The table below covers 10 crystals of three elements. For each one it gives the density of states near the Fermi level, volume per atom and Fermi velocity as I computed them with MS1 in VASP 6.6.1.

| crystal | structure | DOS within 0.2 eV of the Fermi level (states/eV per atom) | volume per atom (Å³) | mean Fermi velocity (×10⁵ m/s) |
|---|---|---|---|---|
| Ti2CuMo | P4/mmm | 0.974 | 15.072 | 3.339 |
| Ti2NiMo | P4/mmm | 0.900 | 14.612 | 3.160 |
| Ti2GaMo | P4/mmm | 0.635 | 15.787 | 3.742 |
| Al2PtIr | Heusler | 0.591 | 13.819 | 5.143 |
| Al2CoIr | Heusler | 0.424 | 12.464 | 3.029 |
| Al2NiRu | Heusler | 0.385 | 12.491 | 4.262 |
| Al2CuIr | Heusler | 0.352 | 13.249 | 8.336 |
| Al2RhIr | Heusler | 0.307 | 13.257 | 4.437 |
| Al2CoRu | Heusler | 0.300 | 12.357 | 7.578 |
| Al2RhRu | Heusler | 0.256 | 13.174 | 9.104 |

Of all the entries, Ti2GaMo comes out with the largest volume per atom (15.787 Å³), while the smallest volume per atom belongs to Al2CoRu (12.357 Å³). I see a tendency for a higher density of states near the Fermi level to come with a larger volume per atom, with a few entries that don't follow it. It doesn't hold for every pair. For Al2CoIr I get a density of states near the Fermi level of 0.424 states/eV per atom and a volume per atom of 12.464 Å³, for Al2RhIr a density of states near the Fermi level of 0.307 states/eV per atom and a volume per atom of 13.257 Å³, so Al2CoIr has the higher density of states near the Fermi level but its volume per atom is smaller. The 3 crystals that contain molybdenum have a mean volume per atom of 15.157 Å³, the others one of 12.973 Å³.